Point defects in crystals that contain silicon: calculated gap between filled and empty levels, maximum shift of a host atom and outward shift of the neighbours

For 10 point defects in crystals that contain silicon, the table lists the gap between filled and empty levels, maximum shift of a host atom and outward shift of the neighbours as computed with PBEsol. I ran all calculations in VASP 6.6.1.

```
crystal,crystal structure,defect,gap between filled and empty levels (eV),max. shift of a host atom (Å),mean outward shift of neighbours (Å)
Si3Ge3N8,Imm2,"Si vacancy (6-fold site), cell of 27 atoms",1.8,0.7,0.4
SiC,R3m,"Si vacancy (site 4 of 5), cell of 39 atoms",0.5,0.3,0.3
Si4SnC5,I-4,"Sn-on-Si antisite, cell of 30 atoms",1.5,0.2,0.2
Mg2Si,antifluorite,"Mg-on-Si antisite, cell of 24 atoms",0.0,0.1,0.1
SiGeO4,P-42_1m,"Ge-on-Si antisite, cell of 24 atoms",2.9,0.1,0.1
Si3Ge3Sn2,Cm,"Ge-on-Si antisite (next to 3 Ge and 1 Sn), cell of 32 atoms",0.1,0.0,0.0
FeSi,P2_13,"Fe vacancy, cell of 31 atoms",0.0,0.2,0.0
Si11Sn,P-4m2,"Si vacancy (site 5 of 6), cell of 23 atoms",0.0,1.1,-0.1
Si8GeSn3,Cm,"Si vacancy (site 1 of 8), cell of 35 atoms",0.0,1.2,-0.4
Si3Ge2,Imm2,"Si vacancy (next to 1 Ge and 3 Si), cell of 29 atoms",0.0,2.1,-0.5
```

In general, the outward shift of the neighbours is larger where the gap between filled and empty levels is larger, although the trend is not strict. An exception: the Ge-on-Si antisite in SiGeO4 has a larger gap between filled and empty levels than the Si vacancy in SiC (2.9 eV against 0.5 eV), yet its outward shift of the neighbours of 0.1 Å is smaller than the 0.3 Å of the Si vacancy in SiC.